### Mean nearest-neighbour distance, Fermi velocity and density of states near the Fermi level of crystals that contain titanium

The table below lists the mean nearest-neighbour distance, Fermi velocity and density of states near the Fermi level of 16 crystals that contain titanium, as calculated with r2SCAN in GPAW.

| crystal | structure | mean nearest-neighbour distance (Å) | mean Fermi velocity (×10⁵ m/s) | DOS within 0.2 eV of the Fermi level (states/eV per atom) |
|---|---|---|---|---|
| TiTa3 | Cmmm | 2.8490 | 3.48 | 1.5 |
| TiAg | WC type | 2.8423 | 2.67 | 1.3 |
| Ti3Rh | Cu3Au type | 2.8264 | 2.56 | 1.6 |
| TiAl3 | Pmm2 | 2.7866 | 4.84 | 0.6 |
| TiTaW2 | Pmmm | 2.7623 | 4.59 | 1.2 |
| TiGe2 | I4/mmm | 2.7512 | 4.67 | 0.8 |
| TiCo2Bi | Heusler | 2.6570 | 1.66 | 1.3 |
| TiAlMo | half-Heusler | 2.6376 | 2.24 | 1.4 |
| TiAlRu2 | Heusler | 2.6257 | 3.42 | 0.9 |
| TiCo | WC type | 2.5000 | 2.34 | 1.3 |
| Ti2Co | antifluorite | 2.4978 | 3.33 | 0.9 |
| TiMoSiC | R3m | 2.2451 | 3.53 | 0.7 |
| HfTiCN | R3m | 2.2052 | 6.79 | 0.3 |
| TiTaN2 | Imm2 | 2.1831 | 2.44 | 0.7 |
| TiVC2 | R-3m | 2.1070 | 4.25 | 0.4 |
| TiH | P4_2/mmc | 1.8627 | 2.80 | 0.5 |

A larger mean nearest-neighbour distance is usually accompanied by a higher density of states near the Fermi level in this table. An exception is TiAl3 compared with TiCo. Its mean nearest-neighbour distance is larger: 2.7866 Å versus 2.5000 Å. Its density of states near the Fermi level is lower: 0.6 states/eV per atom versus 1.3 states/eV per atom.

The extremes of the density of states near the Fermi level in this set are Ti3Rh, at 1.6 states/eV per atom, and HfTiCN, at 0.3 states/eV per atom, the former being the highest and the latter the lowest. With mean nearest-neighbour distances of 2.7866 Å and 2.7623 Å, TiAl3 and TiTaW2 are almost alike in this respect, whereas their densities of states near the Fermi level, 0.6 states/eV per atom and 1.2 states/eV per atom, are clearly apart. Those 3 crystals in the table that contain carbon average 0.5 states/eV per atom in density of states near the Fermi level, while the others average 1.1 states/eV per atom.